### Calculated mean nearest-neighbour distance and minimum optical phonon frequency for crystals that contain nitrogen

Below are the mean nearest-neighbour distance and minimum optical phonon frequency of 7 crystals that contain nitrogen. All values come from PET-OMat-S+D3(BJ) calculations run in UPET.

```
crystal,structure,mean nearest-neighbour distance (Å),min. optical phonon at Γ (cm⁻¹)
ScInN2,R3m,2.11,103
InB6N7,Fmm2,1.48,-128
AlGa2BN4,Pm,1.74,-113
YSc3InN5,Cm,2.23,127
ZnHgNCl,P3m1,2.14,25
ScB7N8,Cmm2,1.48,-328
ScB5N6,P-62m,1.51,-338
```

There is a positive tendency: where the minimum optical phonon frequency is higher, the mean nearest-neighbour distance is usually larger. InB6N7 is an exception to this: its minimum optical phonon frequency is higher than that of ScB5N6 (-128 cm⁻¹ against -338 cm⁻¹), yet its mean nearest-neighbour distance is smaller (1.48 Å against 1.51 Å). The largest and smallest values of minimum optical phonon frequency are found for YSc3InN5 (127 cm⁻¹) and ScB5N6 (-338 cm⁻¹) respectively. Imaginary phonon frequencies are listed as negative numbers in this table. Any such entry means the structure is not stable in its current form.